# Table of transverse speed of sound, elastic constant C44 and volume per atom for crystals of space group Pm-3m

I calculated the transverse speed of sound, elastic constant C44 and volume per atom of 17 crystals of space group Pm-3m with PBEsol, using SIESTA, and put the results in the table below.

```
crystal  transverse speed of sound (km/s)  C44 (GPa)  volume per atom (Å³)
Cu3IO                                 1.1       10.9                14.570
La3InSi                               2.1       14.0                35.376
La3InB                                2.1       26.0                29.184
La3AlGe                               2.2       12.8                36.003
K3IO                                  2.2       13.2                29.201
La3ZrO                                2.3       39.7                25.248
La3SnO                                2.3       36.9                25.244
La3InC                                2.5       38.6                27.953
La3InN                                2.6       42.7                26.387
WO                                    2.9       85.4                11.522
YRh3B                                 3.2       74.1                14.396
Ca3GeN                                3.7       45.7                21.606
Ca3GeO                                4.0       52.5                20.530
Hf3TaC4                               4.0      191.8                11.850
Mg3ZnS4                               4.2       52.2                17.233
Ca3CO                                 4.5       43.1                17.948
NbO                                   4.7      120.8                12.300
```

I get the largest volume per atom for La3AlGe, 36.003 Å³, and the smallest volume per atom for WO, 11.522 Å³. Crystals with a larger volume per atom mostly have a lower elastic constant C44, though not in every case. One case that doesn't fit is La3InN compared with Cu3IO. The volume per atom of La3InN is 26.387 Å³ and that of Cu3IO is 14.570 Å³, but the elastic constant C44 of La3InN (42.7 GPa) is higher than the 10.9 GPa of Cu3IO.